# Computed mean nearest-neighbour distance, density and density of states near the Fermi level for crystals of four elements

The table below gives calculated values of the mean nearest-neighbour distance, density and density of states near the Fermi level for 18 crystals of four elements. All calculations used PBEsol as implemented in GPAW.

```
crystal               mean nearest-neighbour distance (Å)  density (g/cm³)  DOS within 0.2 eV of the Fermi level (states/eV per atom)
ZnCd2TeSe2 (P-3m1)                                 2.7738             7.14                                                      0.237
BaCaAg2Si2 (Pmm2)                                  2.7517             5.06                                                      0.618
ZrTiSi2Ge2 (C2)                                    2.6305             5.95                                                      0.345
Ti2Al2RhRu3 (P4/mmm)                               2.5764             8.36                                                      0.341
Ti2NiPd3Ge3 (Amm2)                                 2.5230             8.59                                                      0.949
Mn3GaCo3Pb (P4mm)                                  2.5046             9.91                                                      1.178
CoPd2PtGe4 (Pm)                                    2.4191            10.42                                                      0.320
CoNiPd2Ge4 (Pm)                                    2.3941             8.94                                                      0.326
CoRuSiGe (P4mm)                                    2.3681             8.50                                                      0.708
CoNi3Si2Ge2 (P4mm)                                 2.3536             7.56                                                      0.222
TiCoNi2Si4 (Pm)                                    2.3403             5.55                                                      0.574
NiPtSiGe (P2_1/m)                                  2.3396            10.46                                                      0.319
Co3PtSiGe3 (Pm)                                    2.3307             9.64                                                      0.405
MgSi2GeP4 (I-4)                                    2.3217             2.86                                                      0.224
CoNiPbS4 (Cm)                                      2.2420             5.75                                                      0.541
ZnHgSeO (P3m1)                                     2.2317             7.98                                                      0.318
BaVSO2 (Pmm2)                                      2.1254             4.95                                                      0.409
HfVMoC2 (R3m)                                      2.1160             9.79                                                      0.314
```

The density of states near the Fermi level and the mean nearest-neighbour distance do not appear to be related in any systematic way here. Mn3GaCo3Pb shows the highest density of states near the Fermi level in the set, 1.178 states/eV per atom, and CoNi3Si2Ge2 the lowest, 0.222 states/eV per atom.